## Computed volume per atom, net spin moment per atom and formation energy across crystals of space group Im-3m

This section collects volume per atom, net spin moment per atom and formation energy for 8 crystals of space group Im-3m. The values are results of PBE+U calculations carried out with VASP. Note on the table: the mean atomic mass follows from the formula and is not an output of the calculations.

```
crystal,volume per atom (Å³),net moment per atom (μB),formation energy (eV/atom),mean atomic mass (u)
Na4Mn3ZnF12,14.4,0.25,-2.843,28
K4Mn3ZnF12,15.1,0.25,-2.982,31
Mn3IrF12,16.0,0.75,-2.501,37
Rb4Mn3ZnF12,15.7,0.25,-2.973,40
Cs4MgCo3F12,15.6,0.45,-2.777,48
Eu3Al2Ni6,17.2,1.96,-0.259,78
Gd4Os7Ge6,17.6,1.59,-0.346,141
Gd3Ga2Pt6,20.0,2.02,-0.974,162
```

Of all entries, Na4Mn3ZnF12 shows the smallest volume per atom, 14.4 Å³, and Gd3Ga2Pt6 the largest, 20.0 Å³. When the crystals are compared pairwise, the one with the higher mean atomic mass mostly has the larger volume per atom too. Not every pair follows the rule. For Cs4MgCo3F12 the mean atomic mass is 48 u and for Mn3IrF12 it is 37 u, yet the volume per atom of Cs4MgCo3F12 (15.6 Å³) is smaller than that of Mn3IrF12 (16.0 Å³). Among the entries, 5 contain fluorine. Their mean volume per atom is 15.4 Å³, compared with 18.3 Å³ for the rest. Each step down the group in the series Na4Mn3ZnF12 14.4 Å³, K4Mn3ZnF12 15.1 Å³, Rb4Mn3ZnF12 15.7 Å³ brings a higher value of the volume per atom.